The table lists the defect formation energy and outward shift of the neighbours of 13 arsenic vacancies, all calculated with PET-OMat-S in UPET.

\begin{tabular}{lrrrr}
\hline
crystal & crystal structure & defect & defect formation energy (eV) & mean outward shift of neighbours (Å) \\
\hline
Al4In2As5N & P3m1 & As vacancy (site 2 of 5), cell of 35 atoms & 3.4 & -0.26 \\
Al2InAs3 & P3m1 & As vacancy (next to 3 Al and 1 In), cell of 53 atoms & 3.3 & -0.02 \\
Sc2ZrAs2Se2 & Pmmm & As vacancy (6-fold site), cell of 27 atoms & 3.1 & 0.05 \\
Ga4As3P & P-43m & As vacancy, cell of 31 atoms & 3.0 & -0.21 \\
Mg3SbAs & Pmm2 & As vacancy, cell of 29 atoms & 2.9 & -0.03 \\
AlGa5As6 & R3 & As vacancy (site 4 of 4), cell of 47 atoms & 2.9 & -0.15 \\
Mg3AsP & Pmm2 & As vacancy, cell of 29 atoms & 2.8 & -0.01 \\
Al5InAs6 & Cm & As vacancy (site 2 of 6), cell of 23 atoms & 2.4 & -0.11 \\
In4Sb3As & P-43m & As vacancy, cell of 31 atoms & 2.3 & -0.18 \\
Zr2As3P & Pm & As vacancy (site 5 of 6), cell of 23 atoms & 2.1 & 0.01 \\
GaIn3As2P2 & Amm2 & As vacancy (next to 4 In), cell of 31 atoms & 1.8 & -0.25 \\
K5SnAs3 & P2\_1/c & As vacancy (6-fold site), cell of 35 atoms & 1.5 & -0.13 \\
Mg3As2 & P4\_2/nmc & As vacancy (site 2 of 3), cell of 39 atoms & 1.3 & -0.09 \\
\hline
\end{tabular}

We find the largest outward shift of the neighbours for the As vacancy in Sc2ZrAs2Se2, at 0.05 Å, and the smallest outward shift of the neighbours for the As vacancy in Al4In2As5N, at -0.26 Å. We see no clear link between the outward shift of the neighbours and the defect formation energy here. If we take the 3 crystals that contain gallium, their outward shift of the neighbours averages -0.20 Å. The rest average -0.08 Å.

All defects here carry no charge. We compute their energies for atoms exchanged with the pure elements.